Data: band gap on the k-point mesh and maximum atomic spin moment of crystals that contain oxygen

Calculated band gap on the k-point mesh and maximum atomic spin moment of 9 crystals that contain oxygen are given below. Method: PBE+U. Program: VASP. Gaps under 0.1 eV are given as zero.

| crystal | structure | gap on the k-point mesh (eV) | max. spin moment of an atom (μB) |
|---|---|---|---|
| Sr3MgNi4O8 | Pmmm | 0.00 | 1.72 |
| MnCo3O6 | Cmmm | 0.62 | 3.97 |
| SrCa2Mn2O6 | I4/mmm | 1.28 | 3.61 |
| VCoO3F | Cmc2_1 | 1.09 | 3.02 |
| Sr3Ni2O5 | Cm | 1.07 | 1.76 |
| Ba3VFeO7 | I4mm | 0.00 | 4.16 |
| RbNiSn3O8 | Cm | 0.23 | 1.47 |
| Ga2Ni2O5 | P6_3/mmc | 0.00 | 1.70 |
| Li3Mn2AuO4 | Fddd | 0.57 | 4.36 |

For VCoO3F and Sr3Ni2O5, band gap on the k-point mesh is almost the same (1.09 eV, 1.07 eV), while maximum atomic spin moment is clearly not (3.02 μB, 1.76 μB). In this table, maximum atomic spin moment does not follow band gap on the k-point mesh in any clear way.